Volume per atom and density of crystals of the CsCl type that contain thallium

We calculated the volume per atom and density of 11 crystals of the CsCl type that contain thallium with PBE, using VASP, and collect the values below. No calculation was needed for the mean atomic mass, which follows from the formula.

| crystal | volume per atom (Å³) | density (g/cm³) | mean atomic mass (u) |
|---|---|---|---|
| CsTl | 50.8 | 5.5 | 168.6 |
| SrTl | 34.8 | 7.0 | 146.0 |
| TlBr | 33.3 | 7.1 | 142.1 |
| RbTl | 45.3 | 5.3 | 144.9 |
| CaTl | 29.7 | 6.8 | 122.2 |
| TaTl | 20.3 | 15.8 | 192.7 |
| MgTl | 25.1 | 7.6 | 114.3 |
| TlGe | 25.2 | 9.1 | 138.5 |
| TlCl | 29.6 | 6.7 | 119.9 |
| TlW | 19.1 | 16.9 | 194.1 |
| TlI | 39.3 | 7.0 | 165.6 |

The volume per atom and the density tend to move in opposite directions. Where the volume per atom is larger, the density is mostly lower. An exception appears between SrTl (volume per atom 34.8 Å³, density 7.0 g/cm³) and TlCl (volume per atom 29.6 Å³, density 6.7 g/cm³). The volume per atom is larger for SrTl, but its density is higher. SrTl is denser than TlCl although its volume per atom is larger. The reason is that its atoms are heavier on average: 146.0 u against 119.9 u. The volume per atom increases throughout the series TlCl 29.6 Å³, TlBr 33.3 Å³, TlI 39.3 Å³, in which only one element changes down a group. The volume per atom is largest for CsTl at 50.8 Å³ and smallest for TlW at 19.1 Å³.